### Calculated minimum direct gaps of crystals of space group P2

Calculated values of minimum direct gaps for 15 crystals of space group P2 follow. Method: LDA. Program: GPAW. Geometries come from an earlier relaxation with PBE. Unlike the other columns, the mean atomic mass follows directly from the formula.

| crystal | mean atomic mass (u) | minimum direct gap (eV) |
|---|---|---|
| TiSiO4 | 23 | 3.82 |
| ZrSiO4 | 31 | 4.67 |
| SiGe3O8 | 31 | 1.89 |
| ZrSiGeO6 | 32 | 4.35 |
| SiGe2SnO8 | 35 | 1.75 |
| SiGeSnO6 | 35 | 2.60 |
| SnSiO4 | 35 | 2.50 |
| Si2GeSn3O12 | 38 | 1.81 |
| HfSiGeO6 | 42 | 4.27 |
| HfSiO4 | 45 | 4.57 |
| Y2TaNbO8 | 48 | 3.74 |
| HfSiGeS6 | 52 | 1.37 |
| Hf2SiPbO8 | 60 | 1.95 |
| Lu2TaNbO8 | 63 | 3.68 |
| LaLuTa2O8 | 67 | 4.04 |

- HfSiGeS6 sits at the bottom in minimum direct gap with 1.37 eV. ZrSiO4 sits at the top with 4.67 eV.
- No clear relation between the mean atomic mass and the minimum direct gap is seen in this table.
- TiSiO4 3.82 eV, ZrSiO4 4.67 eV, HfSiO4 4.57 eV: one element replaced down the group, the minimum direct gap not monotonic.
- Of the listed crystals, 4 contain tin. Their mean minimum direct gap is 2.17 eV, against 3.49 eV for the remainder.